### Computed band gap, density and volume per atom of selected crystals that contain barium

Listed are 8 crystals that contain barium together with their band gap, density and volume per atom. The values were calculated in SIESTA with LDA+U.

| crystal | structure | band gap (eV) | density (g/cm³) | volume per atom (Å³) |
|---|---|---|---|---|
| Ba2CdWO6 | Fm-3m | 3.0 | 7.87 | 14.1 |
| BaTiPbO4 | I4mm | 1.9 | 7.62 | 14.2 |
| Ba3ZrSn2O9 | Cmmm | 2.1 | 6.97 | 14.0 |
| Ba2TiSnO6 | Fm-3m | 2.8 | 6.78 | 13.1 |
| BaAgSF | P4/nmm | 1.6 | 6.27 | 19.6 |
| BaCuSF | P4/nmm | 1.9 | 5.83 | 17.9 |
| BaSrTiO4 | I4mm | 2.2 | 5.73 | 14.0 |
| BaCaTiO4 | I4mm | 2.1 | 5.10 | 13.5 |

The largest band gap in the table belongs to Ba2CdWO6 (3.0 eV), the smallest to BaAgSF (1.6 eV). For most pairs of crystals in the table, the one with the larger band gap has the smaller volume per atom. The tendency does not hold for Ba2CdWO6 and BaCaTiO4. With a band gap of 3.0 eV, Ba2CdWO6 exceeds BaCaTiO4 (2.1 eV) in this respect, but its volume per atom of 14.1 Å³ is larger than that of BaCaTiO4, which is 13.5 Å³.